On the minimum direct gaps of crystals that contain oxygen

Here we turn to 10 crystals that contain oxygen. Their minimum direct gaps, as listed in the table, come from calculations with HSEsol performed in VASP. The crystal structures had been relaxed beforehand with r2SCAN. The column for mean atomic mass stands apart from the others, being derived from the formula rather than calculated.

\begin{tabular}{lrr}
\hline
crystal & mean atomic mass (u) & minimum direct gap (eV) \\
\hline
ZnIn2SnO6 (P-6m2) & 50.97 & 0.17 \\
SrV2O6 (Fm-3m) & 31.72 & 0.81 \\
Ag3PO4 (P-43n) & 52.32 & 1.82 \\
ZrHfSiO6 (P3m1) & 43.75 & 3.80 \\
ZrHf2SiO8 (Cmmm) & 50.36 & 4.19 \\
ZrGeO4 (P2\_1/c) & 37.98 & 4.22 \\
Sc2GaInO6 (R3) & 37.04 & 4.80 \\
YTaNbAlO8 (P2) & 43.14 & 5.00 \\
TiO2 (P3\_121) & 26.62 & 5.02 \\
MgTiO3 (R-3) & 24.03 & 5.17 \\
\hline
\end{tabular}

No crystal in the table exceeds MgTiO3 in minimum direct gap (5.17 eV), and none falls below ZnIn2SnO6 (0.17 eV). Broadly speaking, mean atomic mass and minimum direct gap move in opposite directions: the crystals whose mean atomic mass is higher mostly show a smaller minimum direct gap. The tendency is not without exceptions. Thus ZrHf2SiO8 has a higher mean atomic mass than SrV2O6 (50.36 u against 31.72 u), yet its minimum direct gap is larger: 4.19 eV compared with 0.81 eV. Consider ZnIn2SnO6 and ZrHf2SiO8. Their mean atomic mass is practically the same, 50.97 u against 50.36 u, but their minimum direct gap is not, at 0.17 eV against 4.19 eV.